### Volume per atom and bulk modulus across crystals of two elements

For 18 crystals of two elements, the volume per atom and bulk modulus were computed at the PBEsol level with VASP. The table gives the results.

| crystal | structure | volume per atom (Å³) | bulk modulus (GPa) |
|---|---|---|---|
| Si2Ge | P3m1 | 20.84 | 86 |
| Al2Ni | I4/mmm | 13.14 | 134 |
| ZrNi | CsCl type | 15.87 | 152 |
| NaCd3 | Cu3Au type | 22.03 | 39 |
| LaH3 | Fm-3m | 10.38 | 86 |
| PtRu5 | Pmmn | 13.58 | 339 |
| FeNi5 | Pmmm | 10.51 | 223 |
| Ge5Sn3 | P-43m | 27.08 | 55 |
| ZrAl2 | cubic Laves | 17.35 | 120 |
| CaSi2 | P4_332 | 21.04 | 68 |
| Al5Ni | I4/mcm | 15.48 | 102 |
| AgPd3 | Cmmm | 14.99 | 180 |
| MnCo3 | Cu3Au type | 10.14 | 186 |
| Zr3Hg | Pm-3n | 21.06 | 117 |
| CuCl | rock salt | 15.67 | 75 |
| LuZn | CsCl type | 20.26 | 75 |
| VMn | CsCl type | 11.42 | 267 |
| V2Pd | P4/nmm | 13.51 | 201 |

As the volume per atom grows, the bulk modulus tends to fall, though not in every case. AgPd3 and LaH3 go against this tendency. AgPd3 has the larger volume per atom (14.99 Å³ against 10.38 Å³), yet its bulk modulus, 180 GPa, is higher than that of LaH3, 86 GPa. No crystal in the table exceeds the bulk modulus of PtRu5, and none falls below that of NaCd3.